Below you'll find elastic constant C44, Poisson's ratio and transverse speed of sound for 15 crystals of space group P3m1 that contain sulfur. These are calculated values (SevenNet-0, run in SevenNet).

| crystal | C44 (GPa) | Poisson's ratio | transverse speed of sound (km/s) |
|---|---|---|---|
| MnCd2NiS4 | 9 | 0.382 | 1.726 |
| ScAgS2 | 11 | 0.378 | 1.964 |
| Zn2Hg2SeS3 | 11 | 0.371 | 1.576 |
| Cd3HgSe2S2 | 12 | 0.368 | 1.551 |
| NaNiCuS2 | 12 | 0.349 | 1.969 |
| Mg3HgSe2S2 | 13 | 0.353 | 1.969 |
| ZnHg2S3 | 13 | 0.366 | 1.551 |
| Mg2TeS | 14 | 0.330 | 2.291 |
| Mg6TeSeS4 | 14 | 0.342 | 2.483 |
| Mg3Se2S | 14 | 0.339 | 2.470 |
| Zn4TeSe2S | 17 | 0.343 | 1.977 |
| Zn6TeSeS4 | 20 | 0.336 | 2.259 |
| ZrHfSnS6 | 30 | 0.387 | 2.068 |
| ZnBeS2 | 32 | 0.296 | 3.291 |
| CdSiCS | 37 | 0.320 | 3.247 |

Broadly, the crystals with a higher Poisson's ratio are the ones with a lower transverse speed of sound, though there are exceptions. It doesn't hold for ZrHfSnS6 and ZnHg2S3. With 0.387 against 0.366, ZrHfSnS6 has the higher Poisson's ratio of the two, yet its transverse speed of sound (2.068 km/s) is higher than that of ZnHg2S3 (1.551 km/s).